**Films with (010) faces: mean nearest-neighbour distance, surface energy and ionisation energy**

Here are 6 films with (010) faces with their mean nearest-neighbour distance, surface energy and ionisation energy. These values come from PW91 calculations run in SIESTA 5.4.2.

```json
[
  {"crystal": "YTaO4(010)", "crystal structure": "P2/c", "film": "16.3 Å", "mean nearest-neighbour distance (Å)": 1.976, "surface energy (J/m²)": 0.68, "ionisation energy (eV)": 7.4},
  {"crystal": "TaInO4(010)", "crystal structure": "P2/c", "film": "17.4 Å", "mean nearest-neighbour distance (Å)": 1.972, "surface energy (J/m²)": 0.76, "ionisation energy (eV)": 7.0},
  {"crystal": "Au2O3(010)", "crystal structure": "Fdd2", "film": "6.5 Å", "mean nearest-neighbour distance (Å)": 2.000, "surface energy (J/m²)": 1.22, "ionisation energy (eV)": 6.5},
  {"crystal": "CuSbS2(010)", "crystal structure": "Pnma", "film": "9.6 Å", "mean nearest-neighbour distance (Å)": 2.335, "surface energy (J/m²)": 0.33, "ionisation energy (eV)": 5.0},
  {"crystal": "GaIn2Sb3(010)", "crystal structure": "Imm2", "film": "20.7 Å", "mean nearest-neighbour distance (Å)": 2.772, "surface energy (J/m²)": 0.42, "ionisation energy (eV)": 4.3},
  {"crystal": "BaSbBr(010)", "crystal structure": "Fdd2", "film": "7.7 Å", "mean nearest-neighbour distance (Å)": 3.054, "surface energy (J/m²)": 0.30, "ionisation energy (eV)": 3.1}
]
```

Looking down the columns, crystals with a higher ionisation energy usually show a smaller mean nearest-neighbour distance. For YTaO4(010) and TaInO4(010), the ionisation energy is 7.4 eV and 7.0 eV, and the mean nearest-neighbour distance is 1.976 Å and 1.972 Å. Here the crystal with the higher ionisation energy has the larger mean nearest-neighbour distance, against the tendency. The mean ionisation energy is 7.0 eV for the 3 crystals that contain oxygen and 4.1 eV for all the others.